Volume per atom, formation energy and net spin moment per atom outside the frozen 4f shells of crystals that contain cobalt

The table below lists the volume per atom, formation energy and net spin moment per atom outside the frozen 4f shells of 11 crystals that contain cobalt, calculated with PBE in VASP. The mean atomic mass follows from the formula, so it is not a calculated result. It is common for PBE to overestimate volumes slightly, which leads to densities that are slightly too low.

```
crystal      structure  volume per atom (Å³)  formation energy (eV/atom)  net moment per atom, without frozen 4f (μB)  mean atomic mass (u)
TmCoS3            Pnma                  16.6                      −1.479                                          0.0                 64.81
Dy2Co7B3        P6/mmm                  11.6                      −0.407                                          0.3                 64.16
Tb4MgCo          F-43m                  26.1                      −0.144                                          0.0                119.83
Pr2Co7BP2       P6/mmm                  13.3                      −0.459                                          0.2                 63.93
Dy4Co3Ge12        Pmm2                  18.8                      −0.500                                          0.0                 89.39
TmFe2Co4Sn6       Immm                  16.9                      −0.112                                          0.0                 94.51
HoCo2Sb2        I4/mmm                  19.4                      −0.351                                          0.3                105.26
SmInCo            Pnma                  20.9                      −0.270                                          0.0                108.04
ErCoB4            Pbam                   9.3                      −0.616                                          0.0                 44.91
Tb2AlCo         P6_3cm                  21.2                      −0.314                                          0.0                100.94
Tm3Al6Co2         Pmmn                  18.1                      −0.375                                          0.0                 71.50
```

- Taken as a whole, the table shows a tendency for the mean atomic mass to be higher in crystals whose volume per atom is larger.
- For Pr2Co7BP2 (volume per atom 13.3 Å³, mean atomic mass 63.93 u) and Dy2Co7B3 (volume per atom 11.6 Å³, mean atomic mass 64.16 u), the tendency fails: the larger volume per atom belongs to Pr2Co7BP2, yet its mean atomic mass is lower.
- The volume per atom ranges from 9.3 Å³ for ErCoB4 to 26.1 Å³ for Tb4MgCo.